### Calculated volume per atom, minimum direct gap and density for crystals that contain cadmium

For 14 crystals that contain cadmium I have put together the volume per atom, minimum direct gap and density below. None of these numbers are measured. They come from PBEsol calculations run in VASP 6.6.1. The mean atomic mass column did not need any calculation, since it comes straight from the chemical formula.

```json
[
  {"crystal": "CdPb3Te4", "structure": "C2/m", "volume per atom (Å³)": 31.76, "minimum direct gap (eV)": 1.00, "mean atomic mass (u)": 156, "density (g/cm³)": 8.132},
  {"crystal": "MgCd2S3", "structure": "P3m1", "volume per atom (Å³)": 24.03, "minimum direct gap (eV)": 1.50, "mean atomic mass (u)": 58, "density (g/cm³)": 3.976},
  {"crystal": "Cs2CdSnBr5Cl", "structure": "Amm2", "volume per atom (Å³)": 34.89, "minimum direct gap (eV)": 1.53, "mean atomic mass (u)": 93, "density (g/cm³)": 4.436},
  {"crystal": "Zn3CdSn2O8", "structure": "Pm", "volume per atom (Å³)": 12.07, "minimum direct gap (eV)": 0.69, "mean atomic mass (u)": 48, "density (g/cm³)": 6.625},
  {"crystal": "Cd2SnO4", "structure": "spinel", "volume per atom (Å³)": 13.91, "minimum direct gap (eV)": 0.15, "mean atomic mass (u)": 58, "density (g/cm³)": 6.950},
  {"crystal": "CdPbS2", "structure": "Pmn2_1", "volume per atom (Å³)": 23.62, "minimum direct gap (eV)": 1.44, "mean atomic mass (u)": 96, "density (g/cm³)": 6.744},
  {"crystal": "MgZnCd2O4", "structure": "Cmc2_1", "volume per atom (Å³)": 13.91, "minimum direct gap (eV)": 0.54, "mean atomic mass (u)": 47, "density (g/cm³)": 5.649},
  {"crystal": "Cd3HgTe4", "structure": "Pm", "volume per atom (Å³)": 34.34, "minimum direct gap (eV)": 0.24, "mean atomic mass (u)": 131, "density (g/cm³)": 6.336},
  {"crystal": "Mg3CdSe4", "structure": "Amm2", "volume per atom (Å³)": 27.89, "minimum direct gap (eV)": 1.80, "mean atomic mass (u)": 63, "density (g/cm³)": 3.730},
  {"crystal": "Hf4ZnCdO10", "structure": "Amm2", "volume per atom (Å³)": 13.68, "minimum direct gap (eV)": 3.59, "mean atomic mass (u)": 66, "density (g/cm³)": 7.977},
  {"crystal": "CdPb2Te3", "structure": "C2", "volume per atom (Å³)": 32.90, "minimum direct gap (eV)": 0.99, "mean atomic mass (u)": 152, "density (g/cm³)": 7.652},
  {"crystal": "Cd4TeSeS2", "structure": "Cm", "volume per atom (Å³)": 27.83, "minimum direct gap (eV)": 0.38, "mean atomic mass (u)": 90, "density (g/cm³)": 5.373},
  {"crystal": "AlCdSbSe", "structure": "R3m", "volume per atom (Å³)": 28.62, "minimum direct gap (eV)": 0.38, "mean atomic mass (u)": 85, "density (g/cm³)": 4.934},
  {"crystal": "GaInCdSe4", "structure": "P222", "volume per atom (Å³)": 26.85, "minimum direct gap (eV)": 0.84, "mean atomic mass (u)": 88, "density (g/cm³)": 5.414}
]
```

Hf4ZnCdO10 has the largest minimum direct gap in the table, at 3.59 eV. The smallest minimum direct gap belongs to Cd2SnO4, at 0.15 eV. The density does not follow the minimum direct gap in any obvious way in this set.